For 9 point defects in crystals that contain boron, the substitution energy, distance to the site's neighbours and change in volume per atom were calculated with PET-OMat-S, using UPET, and are given below.

```
crystal,crystal structure,defect,substitution energy (eV),mean distance to neighbours (Å),change in volume (%)
InBO3,R-3c,"Hg-doped, cell of 40 atoms",9.1,2.061,4.811
FeNiB2,Amm2,"Ga-doped, cell of 24 atoms",2.5,2.296,2.732
Mn2AlB2,Cmmm,"Co-doped, cell of 25 atoms",0.5,2.141,0.204
BP,zinc blende,"S-doped, cell of 54 atoms",1.1,1.999,-0.101
ThB6,Pm-3m,"Zr-doped, cell of 28 atoms",2.3,3.073,-0.102
Fe5SiB2,I4/mcm,"Co-doped, cell of 32 atoms",0.1,2.127,-0.108
ThWB4,Cmmm,"Mo-doped, cell of 24 atoms",-0.3,2.450,-0.136
ScB2,P6/mmm,"C-doped, cell of 24 atoms",0.4,1.766,-1.428
InAg2BSe4,I-4,"Ga-doped, cell of 32 atoms",-0.1,2.491,-1.609
```

The substitution energy tended to follow the change in volume per atom. Crystals whose change in volume per atom was larger generally showed a higher substitution energy. One counterexample was Co-doped Mn2AlB2, whose change in volume per atom of 0.204 % was larger than that of Zr-doped ThB6, at -0.102 %. Its substitution energy, 0.5 eV, was nevertheless lower than the 2.3 eV found for Zr-doped ThB6. The substitution energy ranged from -0.3 eV for Mo-doped ThWB4 to 9.1 eV for Hg-doped InBO3. All defects were taken as neutral, with energies referred to atoms exchanged with the pure elements.